For 11 crystals that contain lithium, the band gaps were calculated with PBEsol using PySCF 2.15.1, and the results are collected in the table below. The geometries come from an earlier relaxation with PBE. Unlike the other columns, the mean atomic mass was not calculated. It is fixed by the formula of each crystal.

| crystal | mean atomic mass (u) | band gap (eV) |
|---|---|---|
| LiAlO2 (P3m1) | 16.48 | 1.84 |
| Li2PdH4 (I4/mmm) | 17.76 | 1.26 |
| LiScO2 (P-6m2) | 20.97 | 2.94 |
| NaLiCl2 (P4/mmm) | 25.21 | 5.20 |
| LiTaO3 (R-3) | 47.18 | 4.43 |
| LiTaO3 (R3c) | 47.18 | 3.70 |
| Li2BiSbS4 (Pmma) | 59.11 | 0.00 |
| Li2VTe2 (P-4m2) | 64.00 | 0.00 |
| LiAg2 (P-3m1) | 74.23 | 0.00 |
| Li2TaTe2 (P-4m2) | 90.01 | 0.00 |
| Li2BiSbTe4 (Pmma) | 106.88 | 0.00 |

The mean band gap is 0.00 eV among the 3 crystals that contain tellurium and 2.42 eV among the remainder. On the whole, the mean atomic mass is lower where the band gap is larger. LiTaO3 (R-3) and Li2PdH4 go against this tendency. The band gap is larger for LiTaO3 (R-3) (4.43 eV) than for Li2PdH4 (1.26 eV), whereas the mean atomic mass of LiTaO3 (R-3), 47.18 u, is higher than that of Li2PdH4, 17.76 u. A further exception is NaLiCl2 compared with LiAlO2: NaLiCl2 has the larger band gap (5.20 eV against 1.84 eV), yet its mean atomic mass is higher (25.21 u against 16.48 u).